The lattice parameter a and formation energy of 9 crystals of space group Pa-3 were computed with SIESTA, using LDA, and are shown in the following table.

| crystal | a (Å) | formation energy (eV/atom) |
|---|---|---|
| TiS2 | 5.893 | -1.30 |
| TaTe2 | 6.761 | 0.13 |
| ReTe2 | 6.473 | 0.31 |
| IrSe2 | 6.029 | -0.20 |
| GeS2 | 5.983 | -0.18 |
| RuSe2 | 5.936 | -0.47 |
| AlSb | 7.483 | -0.07 |
| TaS2 | 5.966 | -0.88 |
| GaSb | 7.438 | -0.04 |

No crystal in the table exceeds the lattice parameter a of AlSb, which is 7.483 Å, and none falls below that of TiS2, which is 5.893 Å. In most cases, the crystals with a larger lattice parameter a are also those with a higher formation energy.

The tendency does not hold for AlSb and ReTe2. With 7.483 Å against 6.473 Å, AlSb has the larger lattice parameter a, but with -0.07 eV/atom against 0.31 eV/atom, its formation energy is lower. The mean lattice parameter a is 5.947 Å for the 3 crystals that contain sulfur and 6.687 Å for all others. With a lattice parameter a of 5.893 Å for TiS2 and 5.936 Å for RuSe2, the two are almost equal in lattice parameter a. Their formation energy, however, differs clearly: -1.30 eV/atom against -0.47 eV/atom.